**Results for point defects in crystals that contain zirconium: maximum shift of a host atom, density of states near the Fermi level and defect formation energy**

The values below were calculated, not measured. They cover maximum shift of a host atom, density of states near the Fermi level and defect formation energy for 8 point defects in crystals that contain zirconium and were obtained with PBEsol in the unnamed code.

| crystal | crystal structure | defect | max. shift of a host atom (Å) | DOS within 0.4 eV of the Fermi level (states/eV per atom) | defect formation energy (eV) |
|---|---|---|---|---|---|
| SrZrNi4P4 | C2/m | Ni-on-P antisite (site 1 of 2), cell of 30 atoms | 0.132 | 0.5 | 1.665 |
| Zr2Nb3SiCN3 | Cm | Nb vacancy (5-fold site), cell of 29 atoms | 0.339 | 0.4 | 1.707 |
| ZrVC2 | P4/mmm | C vacancy (next to 4 V and 2 Zr), +1.5% biaxial strain in the (001) plane, cell of 31 atoms | 0.268 | 0.4 | -1.505 |
| ZrV2 | cubic Laves | V-on-Zr antisite, cell of 24 atoms | 0.090 | 1.8 | 0.612 |
| ZrNi3 | P6_3/mmc | Zr-on-Ni antisite, cell of 24 atoms | 0.177 | 0.5 | 4.150 |
| ZrTiN2 | P4/mmm | O interstitial, cell of 33 atoms | 0.538 | 0.4 | -0.036 |
| ZrFe2 | cubic Laves | Zr-on-Fe antisite, cell of 24 atoms | 0.095 | 1.0 | 0.904 |
| ZrHf2MoPb2 | Immm | Zr-on-Pb antisite, cell of 36 atoms | 0.239 | 0.7 | 1.512 |

The maximum shift of a host atom ranged from 0.090 Å for the V-on-Zr antisite in ZrV2 to 0.538 Å for the O interstitial in ZrTiN2. On the whole, a higher density of states near the Fermi level went with a smaller maximum shift of a host atom in this table. Against this tendency, the Zr-on-Pb antisite in ZrHf2MoPb2 had a higher density of states near the Fermi level than the Ni-on-P antisite in SrZrNi4P4 (0.7 states/eV per atom and 0.5 states/eV per atom) but a larger maximum shift of a host atom (0.239 Å and 0.132 Å).